In the table that follows, 6 crystals that contain titanium are listed together with their density and maximum zone-centre phonon frequency without LO shift, as calculated with PBEsol in Quantum ESPRESSO 7.5. It should be borne in mind that the mean atomic mass is determined by the chemical formula alone and was not calculated.

| crystal | structure | mean atomic mass (u) | density (g/cm³) | max. phonon at Γ, no LO shift (cm⁻¹) |
|---|---|---|---|---|
| SrTi2PbO6 | P4mm | 48.7 | 6.7 | 764.46 |
| TiTaGe2 | Pmmm | 93.5 | 9.8 | 227.21 |
| HfTiO4 | Cmmm | 48.4 | 7.1 | 797.57 |
| TiSnO4 | F-43m | 38.4 | 2.4 | 967.26 |
| Ti3AlC | Pm-3m | 36.5 | 4.3 | 710.19 |
| TiSi2 | fluorite | 34.7 | 3.4 | 310.06 |

- In general, a higher density is accompanied by a higher mean atomic mass, although the relation is not strict.
- Comparison of HfTiO4 with SrTi2PbO6 shows a departure from this pattern. The density of HfTiO4 is higher (7.1 g/cm³ compared with 6.7 g/cm³), whereas its mean atomic mass is lower (48.4 u compared with 48.7 u).
- SrTi2PbO6 is the less dense of the two even though its atoms are heavier. The reason is that they take up more room: the volume per atom is 12.096 Å³ for SrTi2PbO6, against 11.393 Å³ for HfTiO4.
- At one end of the range lies TiTaGe2, with a density of 9.8 g/cm³, and at the other end lies TiSnO4, with a density of 2.4 g/cm³.